Calculated elastic constant C33, elastic constant C44 and Debye temperature of crystals that contain silicon

The table below lists the elastic constant C33, elastic constant C44 and Debye temperature of 14 crystals that contain silicon, calculated with PBE in VASP.

```
crystal    structure  C33 (GPa)  C44 (GPa)  elastic Debye temperature (K)
Pt2SiGe       P4/mmm     182.62         16                         145.41
Ag6MoSiO8         R3      81.06         13                         182.69
TaSi          I4_1md     214.27         31                         274.36
SrZnAlSi2       P3m1      91.44         26                         321.19
CeNi2SiGe       I4mm     187.80         53                         354.32
SiGe2           P3m1     155.82         48                         410.80
WSiC2         P6_3mc     456.60         60                         503.49
SiPbC2         I-42d     236.94        144                         511.54
ZrSiS         P4/nmm     185.98         85                         535.37
Si5Ge           P3m1     181.08         55                         554.07
ZrSiO         P4/nmm     403.41         95                         620.42
Ti2Si3C5         R3m     351.86         45                         729.87
VSi2          P6_222     438.28        134                         792.67
SiGeC6         P-4m2     629.40        275                        1211.82
```

Compare the elastic constant C33 and elastic constant C44 columns: a higher elastic constant C33 tends to go with a higher elastic constant C44. An exception is TaSi: its elastic constant C33 is higher than that of Si5Ge (214.27 GPa against 181.08 GPa), yet its elastic constant C44 is lower (31 GPa against 55 GPa).